Crystals that contain niobium compared by mean nearest-neighbour distance and density

The rows hold 15 crystals that contain niobium. Their mean nearest-neighbour distance and density are calculated values, obtained with PET-MAD-S 1.6 in UPET 0.3.1. Unlike the other values, mean atomic mass is taken directly from the formula.

```
crystal               mean atomic mass (u)  mean nearest-neighbour distance (Å)  density (g/cm³)
TiNbAl2 (P3m1)                          49                                2.822             4.78
ZrTi2NbSi6Ge2 (C222)                    49                                2.587             5.41
TiNbN2 (P4/nmm)                         42                                2.117             6.88
LuTiNbAl (Pmm2)                         86                                2.910             7.32
Nb5VN3 (Cm)                             62                                2.098             7.92
Nb2N (P-31m)                            67                                2.163             8.17
SrTa2NbC6 (Cm)                          61                                1.718             8.19
Zr2TaNb2N5 (R3m)                        62                                2.216             9.04
TaNb5N6 (C2/m)                          61                                2.169             9.34
Nb12BiSb3 (Fm-3)                       106                                2.715             9.38
TiTaNbN3 (Imm2)                         61                                2.132             9.78
Hf2Nb2CN3 (R-3m)                        75                                2.231            10.81
NbWC2 (R-3m)                            75                                2.201            11.54
Ta6NbC7 (R-3m)                          90                                2.229            13.45
NbW3 (Cu3Au type)                      161                                2.868            16.03
```

Mean atomic mass and density go together, as a rule. A higher mean atomic mass mostly comes with a higher density. Exceptions exist. Take LuTiNbAl: its mean atomic mass, 86 u, is higher than that of TiTaNbN3, 61 u. Yet its density, 7.32 g/cm³, is lower than that of TiTaNbN3, 9.78 g/cm³. Volume per atom decides this case. It is 19.4 Å³ for LuTiNbAl and 10.3 Å³ for TiTaNbN3. Density is mean atomic mass over that volume, so LuTiNbAl is less dense despite its heavier atoms. No crystal in the table exceeds NbW3 in density, at 16.03 g/cm³. None falls below TiNbAl2, at 4.78 g/cm³. Averaged over the 5 crystals that contain titanium, the density is 6.83 g/cm³. Over all other crystals it is 10.39 g/cm³.